### Table of surface energy, electron affinity, minimum direct gap and mean nearest-neighbour distance for films with (10-10) faces

Listed are 8 films with (10-10) faces with their surface energy, electron affinity, minimum direct gap and mean nearest-neighbour distance, all calculated with PBE as implemented in SIESTA.

```
crystal        crystal structure    film  surface energy (J/m²)  electron affinity (eV)  minimum direct gap (eV)  mean nearest-neighbour distance (Å)
BeO(10-10)              wurtzite  11.7 Å                    1.9                    1.34                      6.2                                1.611
GaN(10-10)              wurtzite  11.0 Å                    1.6                    4.16                      1.5                                1.920
AlP(10-10)              wurtzite  13.5 Å                    0.8                    3.75                      1.9                                2.359
InP(10-10)              wurtzite   7.3 Å                    0.5                    3.83                      1.3                                2.544
PbSnS2(10-10)               R-3m   3.6 Å                    0.5                    3.64                      0.9                                2.642
YF3(10-10)                 P-3m1   6.8 Å                    0.3                    1.52                      7.4                                2.219
MgTe(10-10)             wurtzite   4.0 Å                    0.3                    2.79                      3.0                                2.774
ZnTe(10-10)             wurtzite   3.8 Å                    0.2                    3.21                      2.2                                2.658
```

- MgTe(10-10) has the largest mean nearest-neighbour distance in the table (2.774 Å), and BeO(10-10) has the smallest mean nearest-neighbour distance (1.611 Å).
- As a rule, though not strictly, the mean nearest-neighbour distance falls as the surface energy rises in this table.
- The tendency does not hold for InP(10-10) and YF3(10-10). With a higher surface energy (0.5 J/m² against 0.3 J/m²), InP(10-10) still has a larger mean nearest-neighbour distance (2.544 Å against 2.219 Å).